Band gap and formation energy of crystals of space group I-42d

Listed below are 10 crystals of space group I-42d together with their band gap and formation energy. The values come from r2SCAN+D3(BJ)-ATM calculations performed in the unnamed plane-wave code.

```
crystal  band gap (eV)  formation energy (eV/atom)
MgGeBi2            0.0                        0.06
MgGeSb2            0.8                       -0.12
CdGeAs2            0.2                       -0.14
CuBSe2             1.7                       -0.19
InAuTe2            0.0                       -0.27
AgInTe2            0.6                       -0.35
MgGeP2             1.7                       -0.40
LiInTe2            2.0                       -0.77
GaCuS2             1.3                       -0.77
AlAgS2             2.5                       -0.96
```

- The highest formation energy in the table belongs to MgGeBi2 (0.06 eV/atom), and the lowest to AlAgS2 (-0.96 eV/atom).
- There is a general tendency for the band gap to decrease as the formation energy increases, with some departures from it.
- MgGeSb2 and InAuTe2 run counter to this tendency. MgGeSb2 has the higher formation energy of the two, -0.12 eV/atom against -0.27 eV/atom, but a larger band gap, 0.8 eV against 0.0 eV.
- Averaged over the 4 crystals that contain germanium, the formation energy is -0.15 eV/atom. The remaining crystals average -0.55 eV/atom.